## Formation energy and band gap across crystals that contain sulfur

Here are formation energy and band gap for 8 crystals that contain sulfur. None of these are measured. They were calculated with r2SCAN in VASP. The mean atomic mass is not a calculated result. It follows from the formula.

| crystal | structure | mean atomic mass (u) | formation energy (eV/atom) | band gap (eV) |
|---|---|---|---|---|
| SrNiSO2 | Cmcm | 42.07 | -1.532 | 0.25 |
| Ti2SeS | Imm2 | 51.69 | -1.442 | 0.00 |
| Zn2CdS3 | Cmc2_1 | 56.56 | -0.917 | 2.28 |
| Ti2WMoSe2S2 | P3m1 | 74.70 | -0.665 | 0.00 |
| W5S8 | C2/m | 90.44 | -0.610 | 0.00 |
| CsInMoS4 | F-43m | 67.42 | -0.581 | 0.99 |
| Ga4CdBi4S | R3m | 125.93 | -0.153 | 0.00 |
| Hg2SeS | P4/mmm | 128.05 | -0.062 | 0.00 |

Hg2SeS has the highest formation energy, at -0.062 eV/atom. SrNiSO2 has the lowest, at -1.532 eV/atom. Formation energy and mean atomic mass tend to go together. Where the formation energy is higher, the mean atomic mass is usually higher too. CsInMoS4 and Ti2WMoSe2S2 are one exception. The formation energy of CsInMoS4 is higher (-0.581 eV/atom against -0.665 eV/atom). But its mean atomic mass is lower (67.42 u against 74.70 u).